# Results for crystals that contain nitrogen: density, formation energy and volume per atom

We calculated the density, formation energy and volume per atom of 13 crystals that contain nitrogen with PBEsol, using GPAW, and collected the results in this table. Unlike the other columns, the mean atomic mass is simply worked out from each formula.

| crystal | density (g/cm³) | mean atomic mass (u) | formation energy (eV/atom) | volume per atom (Å³) |
|---|---|---|---|---|
| Zr2N2O (I4/mmm) | 4.322 | 45.3 | -2.217 | 17.4 |
| HfTi3V2N6 (Pmm2) | 7.409 | 42.3 | -1.612 | 9.5 |
| HfTiVN3 (P3m1) | 9.012 | 53.2 | -1.599 | 9.8 |
| Ta2NbN3 (P-62m) | 12.261 | 82.8 | -1.345 | 11.2 |
| TiSi5N8 (Pm) | 3.218 | 21.5 | -1.158 | 11.1 |
| ScZr3HfAlN2 (P3m1) | 6.827 | 69.0 | -1.086 | 16.8 |
| ScInN2 (I4_1/amd) | 6.576 | 46.9 | -0.903 | 11.9 |
| TaWN2 (P-6m2) | 15.769 | 98.2 | -0.788 | 10.3 |
| TaNbCN (P321) | 10.758 | 75.0 | -0.779 | 11.6 |
| TiMoCN (P4/mmm) | 7.207 | 42.5 | -0.755 | 9.8 |
| TaMo3N4 (P2/m) | 10.917 | 65.6 | -0.750 | 10.0 |
| Zn4SiGeSn2N8 (P1) | 6.141 | 44.5 | -0.318 | 12.0 |
| Ru6CN2 (P312) | 10.702 | 71.8 | 0.298 | 11.1 |

The highest density in the table belongs to TaWN2, at 15.769 g/cm³, and the lowest density belongs to TiSi5N8, at 3.218 g/cm³. On the whole, a higher density goes along with a higher mean atomic mass in this table.

Not every pair fits. The density of HfTi3V2N6 is higher than that of Zr2N2O (7.409 g/cm³ against 4.322 g/cm³), and still the mean atomic mass of HfTi3V2N6 is lower (42.3 u against 45.3 u). Zr2N2O has the heavier atoms but is still the less dense of the two. Its atoms take up more room, at 17.4 Å³ each compared with 9.5 Å³ for HfTi3V2N6. Because density is mean atomic mass divided by volume per atom, that is enough to put Zr2N2O behind. A further case is HfTiVN3 compared with ScZr3HfAlN2. With 9.012 g/cm³ against 6.827 g/cm³, the density of HfTiVN3 is higher, yet its mean atomic mass is lower: 53.2 u for HfTiVN3 and 69.0 u for ScZr3HfAlN2. Why is ScZr3HfAlN2 less dense than HfTiVN3 when its atoms are heavier? Its volume per atom is 16.8 Å³, against 9.8 Å³ for HfTiVN3. Density is mean atomic mass divided by that volume, so the larger volume decides it.